Maximum atomic spin moment and gap between filled and empty levels of point defects in crystals that contain sulfur, as calculated

For 7 point defects in crystals that contain sulfur we calculated the maximum atomic spin moment and gap between filled and empty levels with PBE in Quantum ESPRESSO 7.5, and the table collects the results.

```
crystal	crystal structure	defect	max. spin moment of an atom (μB)	gap between filled and empty levels (eV)
MgSO4	Cmcm	16.7% Cu	0.64	0.39
Bi2Sb2Te3S3	–	Ti-doped, sheet, cell of 20 atoms	0.58	0.12
Mg3Se2S	P3m1	Sb-doped, cell of 24 atoms	0.27	0.00
FeBiSO2	P4mm	Bi-on-Fe antisite, cell of 30 atoms	3.41	0.11
Zn4CdS5	R3m	20% N	0.56	0.00
CuAgS	Pnma	12.5% Mn	3.46	0.15
SnBiSbS4	–	As-doped, sheet, cell of 28 atoms	0.13	0.00
```

The gap between filled and empty levels and the maximum atomic spin moment mostly go up together here. Where the gap between filled and empty levels is larger, the maximum atomic spin moment is usually larger too. One pair that breaks the pattern is MgSO4 with 16.7% Cu and the Bi-on-Fe antisite in FeBiSO2. The gap between filled and empty levels of MgSO4 with 16.7% Cu is 0.39 eV and that of the Bi-on-Fe antisite in FeBiSO2 is 0.11 eV, yet the maximum atomic spin moment of MgSO4 with 16.7% Cu, 0.64 μB, is smaller than the 3.41 μB of the Bi-on-Fe antisite in FeBiSO2.